## Overview of lattice parameter a and formation energy for crystals with the Heusler structure that contain aluminium

Here we collect 8 crystals with the Heusler structure that contain aluminium and their lattice parameter a and formation energy. Every value was calculated with PET-OMat-S, using UPET.

```
crystal   a (Å)  formation energy (eV/atom)
AlFe2Sn  5.9945                       -0.01
Zr2HfAl  6.9485                       -0.09
Al2CoAg  6.0679                       -0.19
MnAlRu2  4.2144                       -0.40
Sc2ZnAl  6.7462                       -0.43
Al2AgPd  6.2634                       -0.44
LiAl2Pd  6.1025                       -0.65
MnAlPt2  6.1928                       -0.70
```

- Of all crystals in the table, Zr2HfAl has the largest lattice parameter a (6.9485 Å) and MnAlRu2 the smallest lattice parameter a (4.2144 Å).
- There is no clear pattern linking the formation energy to the lattice parameter a in this table.
- Al2CoAg and LiAl2Pd have nearly the same lattice parameter a (6.0679 Å and 6.1025 Å), but clearly different formation energies (-0.19 eV/atom and -0.65 eV/atom).